The density, formation energy and volume per atom given here for 9 crystals of space group P-62m are computed values. They come from PET-OMat-S calculations carried out with UPET 0.3.1. The mean atomic mass is given for reference. It is obtained from the formula, not from the calculations.

| crystal | density (g/cm³) | formation energy (eV/atom) | mean atomic mass (u) | volume per atom (Å³) |
|---|---|---|---|---|
| CuPd2Rh3 | 11.39 | 0.0933 | 98 | 14.22 |
| HfRuSi | 10.85 | -0.9284 | 103 | 15.70 |
| TaNb2N3 | 10.41 | -1.0875 | 68 | 10.87 |
| ZrRuP | 8.05 | -1.1247 | 74 | 15.34 |
| Ni6Si2B | 7.53 | -0.4766 | 47 | 10.27 |
| ScAgGe | 6.67 | -0.5660 | 75 | 18.72 |
| LiYSi | 3.41 | -0.6173 | 41 | 20.11 |
| Li2Ga | 2.87 | -0.2372 | 28 | 16.11 |
| Mg5Zn | 2.46 | -0.0096 | 31 | 21.02 |

Of all crystals listed, Mg5Zn has the largest volume per atom (21.02 Å³). Ni6Si2B has the smallest volume per atom (10.27 Å³). Density and volume per atom tend to move in opposite directions. Where the density is higher, the volume per atom is usually smaller. An example against the trend is HfRuSi. Its density of 10.85 g/cm³ exceeds the 7.53 g/cm³ of Ni6Si2B. Its volume per atom of 15.70 Å³ is nonetheless larger than that of Ni6Si2B, which is 10.27 Å³. HfRuSi has more volume per atom than Ni6Si2B but is still the denser crystal. This follows entirely from its heavier atoms. The mean atomic mass of HfRuSi is 103 u, while that of Ni6Si2B is 47 u.